**Volume per atom, density and formation energy: results for crystals of space group P6/mmm**

This table covers 17 crystals of space group P6/mmm. Listed are volume per atom, density and formation energy, calculated at the PET-MAD-S 1.6 level with UPET. The mean atomic mass needs no calculation. It is fixed by the formula.

| crystal | mean atomic mass (u) | volume per atom (Å³) | density (g/cm³) | formation energy (eV/atom) |
|---|---|---|---|---|
| TlSb2 | 149.30 | 28.8 | 8.60 | 0.101 |
| LaRh3B2 | 78.21 | 13.6 | 9.53 | -0.737 |
| BaC2 | 53.78 | 12.4 | 7.21 | 1.149 |
| BaAu2 | 177.09 | 28.2 | 10.41 | -0.826 |
| SrHg2 | 162.93 | 28.7 | 9.43 | -0.543 |
| LaCu5 | 76.11 | 15.2 | 8.31 | -0.155 |
| Sc2Ta2Al3 | 76.11 | 18.1 | 6.98 | -0.358 |
| ZrB2 | 37.61 | 10.3 | 6.09 | -1.074 |
| LaYRu6Si4 | 78.88 | 16.3 | 8.04 | -0.676 |
| CaCu5 | 59.63 | 14.7 | 6.72 | -0.120 |
| BaSrPt10 | 181.31 | 19.0 | 15.89 | -0.591 |
| Li3N | 8.71 | 10.9 | 1.33 | -0.465 |
| Li4CuAsF3 | 24.80 | 12.7 | 3.24 | -1.806 |
| SrIn2 | 105.75 | 31.6 | 5.56 | -0.570 |
| WB2 | 68.49 | 8.7 | 13.02 | -0.069 |
| InSb2 | 119.45 | 27.4 | 7.24 | 0.163 |
| HfSi2 | 78.22 | 16.0 | 8.11 | -0.186 |

In most pairs of crystals, the one with the larger volume per atom also has the higher mean atomic mass. Compare SrIn2 and BaSrPt10: SrIn2 has the larger volume per atom (31.6 Å³, 19.0 Å³), yet its mean atomic mass of 105.75 u is lower than that of BaSrPt10, 181.31 u.

Averaged over the 3 crystals that contain strontium, volume per atom is 26.4 Å³. Over the other crystals it is 16.7 Å³. At the top of the volume per atom range is SrIn2 with 31.6 Å³. At the bottom is WB2 with 8.7 Å³.